Crystals that contain platinum: maximum zone-centre phonon frequency without LO shift, volume per atom and minimum optical phonon frequency

The table below lists the maximum zone-centre phonon frequency without LO shift, volume per atom and minimum optical phonon frequency of 10 crystals that contain platinum, calculated with MEAM in LAMMPS. The mean atomic mass column is derived from the formula of each crystal, not calculated.

| crystal | structure | mean atomic mass (u) | max. phonon at Γ, no LO shift (cm⁻¹) | volume per atom (Å³) | min. optical phonon at Γ (cm⁻¹) |
|---|---|---|---|---|---|
| NiPt7 | P2/m | 178 | 206.3 | 14.592 | 59 |
| Cu5Pt | P2/m | 85 | 216.1 | 12.487 | 73 |
| PtMo | Pmma | 146 | 338.3 | 14.806 | 80 |
| Ni3Pt5 | Cmm2 | 144 | 227.7 | 13.625 | 93 |
| Cu5Pt | Cmmm | 85 | 208.6 | 12.402 | 102 |
| CoPt | WC type | 127 | 213.1 | 13.632 | 130 |
| Al3Pt2 | P-3m1 | 94 | 456.5 | 16.232 | 141 |
| Ni3Pt | Cu3Au type | 93 | 277.1 | 11.957 | 161 |
| FePt | P4/mmm | 125 | 223.6 | 13.149 | 173 |
| NiPt | P4/mmm | 127 | 240.4 | 12.994 | 184 |

The mean atomic mass and the volume per atom tend to rise together: where the mean atomic mass is higher, the volume per atom is usually larger too. Compare Ni3Pt5 and Al3Pt2: the mean atomic mass is 144 u for Ni3Pt5 and 94 u for Al3Pt2, so Ni3Pt5 has the higher mean atomic mass. Its volume per atom, however, is smaller: 13.625 Å³ against 16.232 Å³.